Crystals of four elements: effective electron mass and band gap from calculation

The effective electron mass and band gap shown for these 9 crystals of four elements are calculated values, obtained with optB88-vdW in SIESTA 5.4.2. Before these calculations, the crystal structures were relaxed with PBEsol. Unlike the other columns, the mean atomic mass comes straight from the formula rather than from the calculations.

```
crystal     structure  electron mass (mₑ)  band gap (eV)  mean atomic mass (u)
LaScHf2O7          C2                 0.5            4.2                  59.3
Ba2HfTiO6        Pmm2                 1.6            2.4                  59.7
CaZr3Pb2O9       P4mm                 0.5            2.6                  58.1
LiIn2CuTe4        I-4                 0.1            0.7                 101.3
Sc2Al2InN5     I4/mmm                 0.3            0.8                  32.9
Ba2ZrPbO6       Fm-3m                 0.4            2.2                  66.9
ScPb2SbO6      P4/mmm                 0.3            2.2                  67.7
Ca2ZrPbO6       Fm-3m                 0.4            2.9                  47.5
LuYAl2O6        P-3m1                 0.4            3.7                  41.4
```

- The largest band gap in the table belongs to LaScHf2O7, at 4.2 eV, and the smallest band gap to LiIn2CuTe4, at 0.7 eV.
- Sorting the table by effective electron mass reveals a broad trend: crystals with a larger effective electron mass mostly have a larger band gap too.
- One pair that goes against it is Ba2HfTiO6 and LuYAl2O6. Although Ba2HfTiO6 has the larger effective electron mass, 1.6 mₑ compared with 0.4 mₑ, its band gap of 2.4 eV is smaller than the 3.7 eV of LuYAl2O6.